**The density of states near the Fermi level and substitution energy of lead-doped crystals as calculated**

I used VASP with PBE to calculate the density of states near the Fermi level and substitution energy of 21 lead-doped crystals. The table collects the results.

```
crystal	crystal structure	defect	DOS within 0.4 eV of the Fermi level (states/eV per atom)	substitution energy (eV)
Li2Mg	Cmcm	Pb-doped, cell of 36 atoms	0.45	-1.1
InTl	R-3m	Pb-doped, cell of 32 atoms	0.56	-0.1
Na3InO2	Pmmm	Pb-doped, cell of 24 atoms	0.24	0.0
Cd	hcp	Pb-doped, +2% biaxial strain in the (0001) plane, cell of 36 atoms	0.39	0.0
Mg5Al3	Amm2	Pb-doped, cell of 64 atoms	0.43	0.1
La3Ga2In3Tl	P3	Pb-doped, cell of 27 atoms	0.63	0.2
SiSn	P3m1	Pb-doped, cell of 24 atoms	0.19	0.5
LiInSn	half-Heusler	Pb-doped, cell of 24 atoms	0.21	0.6
AlGa	Aem2	Pb-doped, cell of 32 atoms	0.28	0.6
NaSn2As2	R-3m	Pb-doped, cell of 35 atoms	0.27	0.9
Nb3Ga	Pm-3n	Pb-doped, cell of 32 atoms	1.25	1.3
Nb6AlSiC4	P-6m2	Pb-doped, cell of 48 atoms	0.43	1.4
VCo2Sn	Heusler	Pb-doped, cell of 32 atoms	0.87	1.5
CaAl2Si2	P-3m1	Pb-doped, cell of 30 atoms	0.16	1.5
Si4Ge3C	P-43m	Pb-doped, cell of 32 atoms	0.14	1.7
TiAs	P6_3/mmc	Pb-doped, cell of 32 atoms	0.58	2.1
LiGeB4	Pmmm	Pb-doped, cell of 24 atoms	0.26	2.3
TiTaAl6	P4/mmm	Pb-doped, cell of 32 atoms	0.31	2.5
FePt2MoSn2	R3m	Pb-doped, cell of 24 atoms	0.92	3.5
TiAlO3	R-3	Pb-doped, cell of 40 atoms	0.26	5.4
TaNbCN	Pmm2	Pb-doped, cell of 32 atoms	0.41	5.4
```

- I see no clear relation between the substitution energy and the density of states near the Fermi level in this table.
- Of the crystals listed, Pb-doped Nb3Ga has the highest density of states near the Fermi level (1.25 states/eV per atom) and Pb-doped Si4Ge3C the lowest density of states near the Fermi level (0.14 states/eV per atom).
- A mean density of states near the Fermi level of 0.72 states/eV per atom is found for the 3 crystals that contain gallium, against 0.39 states/eV per atom for the remaining ones.

The defects carry no charge, and each energy assumes that atoms are exchanged with the pure elements.